**Table of effective hole mass, mean nearest-neighbour distance, density and band gap for crystals that contain sodium**

The table lists the effective hole mass, mean nearest-neighbour distance, density and band gap of 8 crystals that contain sodium, calculated with WC in SIESTA. Band gaps calculated with WC are usually smaller than measured ones.

```
crystal	structure	hole mass (mₑ)	mean nearest-neighbour distance (Å)	density (g/cm³)	band gap (eV)
Na5LiS6	Amm2	0.9	2.51	2.02	0.466
Na3Sb	P6_3/mmc	0.2	3.12	2.70	0.450
Na3I2Br	P-3m1	0.8	3.12	3.60	3.508
NaCu3O2	R-3m	0.8	1.88	4.78	1.199
NaCoO2	R-3m	4.4	2.03	5.04	0.745
NaReO4	I4_1/a	3.0	1.87	5.50	3.514
NaBiO2	R-3m	2.4	2.46	7.18	0.935
NaLaHf2O6	I-42m	1.1	2.16	7.74	3.891
```

The smallest band gap in the table belonged to Na3Sb (0.450 eV), the largest to NaLaHf2O6 (3.891 eV). On the whole, the density rose with the band gap, though not in every case. This did not hold for Na3I2Br and NaCoO2. Na3I2Br had a larger band gap (3.508 eV, against 0.745 eV for NaCoO2), and yet its density was lower: 3.60 g/cm³ against 5.04 g/cm³.